Calculated values of mean nearest-neighbour distance and surface energy for 15 films with (100) faces that contain oxygen follow. Method: SevenNet-l3i5, program: SevenNet.

| crystal | crystal structure | film | mean nearest-neighbour distance (Å) | surface energy (J/m²) |
|---|---|---|---|---|
| LaCuTeO(100) | P4/nmm | 8.3 Å | 2.422 | 0.539 |
| La4Y2O9(100) | C2/m | 13.5 Å | 2.291 | 1.215 |
| CdO(100) | P4_2/mnm | 9.2 Å | 2.148 | 0.475 |
| Sr2TiNbO6(100) | I4/m | 11.3 Å | 2.060 | 0.987 |
| HfO2(100) | P4_2/nmc | 7.1 Å | 2.023 | 0.944 |
| Zn2CdO3(100) | Cmc2_1 | 15.4 Å | 2.008 | 0.844 |
| Ti2O3(100) | Pnma | 7.8 Å | 1.981 | 0.717 |
| ZrTiO4(100) | C2/m | 5.1 Å | 1.979 | 1.006 |
| RhO2(100) | rutile | 8.9 Å | 1.949 | 1.470 |
| MgZnO2(100) | Cmmm | 7.8 Å | 1.939 | 2.547 |
| NbNO(100) | I4_1md | 7.8 Å | 1.929 | 0.638 |
| HfTiO4(100) | C2/m | 18.1 Å | 1.910 | 0.869 |
| Al2O3(100) | C2/m | 5.7 Å | 1.799 | 0.592 |
| SiO2(100) | rutile | 8.4 Å | 1.743 | 1.030 |
| MgSiO3(100) | C2/m | 18.5 Å | 1.717 | 0.144 |

No clear relation between mean nearest-neighbour distance and surface energy appears in this table. The surface energy ranges from 0.144 J/m² for MgSiO3(100) to 2.547 J/m² for MgZnO2(100).